Below are 12 crystals that contain copper with their density and volume per atom. We computed them with PET-MAD-S 1.6, using UPET 0.3.1. The column with mean atomic mass needs no calculation. The formula fixes it. These calculations do not show whether all of these crystals can be made. Some exist only on paper.

```
crystal          structure  density (g/cm³)  volume per atom (Å³)  mean atomic mass (u)
In2Cu            CdI2 type            8.000                  20.3                 97.73
Al6Cu2Ru            I4/mmm            4.438                  16.2                 43.34
CoCuSi4               R-3m            4.820                  13.5                 39.14
AlCuAs2P2               C2            4.351                  19.2                 50.39
Cu3NF3               Pm-3m            6.020                  10.3                 37.38
LaCuSO               P-6m2            5.219                  19.9                 62.63
MgCuSb        half-Heusler            5.898                  19.7                 69.87
Cu3Ag3Sn2             Pmm2            9.431                  16.5                 93.96
AlCu                  R-3m            5.621                  13.4                 45.26
ZnCdCu4Sn2S8            C2            4.678                  20.5                 57.87
NiCuTeSe               R3m            7.643                  17.9                 82.20
MgZnCu                Imma            5.745                  14.8                 51.08
```

The volume per atom is largest for ZnCdCu4Sn2S8, with 20.5 Å³, and smallest for Cu3NF3, with 10.3 Å³. The mean atomic mass and the volume per atom mostly go together: a higher mean atomic mass usually means a larger volume per atom. The trend fails for Cu3Ag3Sn2 and ZnCdCu4Sn2S8. Cu3Ag3Sn2 has the higher mean atomic mass of the two, 93.96 u against 57.87 u. Still, its volume per atom is smaller, at 16.5 Å³ against 20.5 Å³.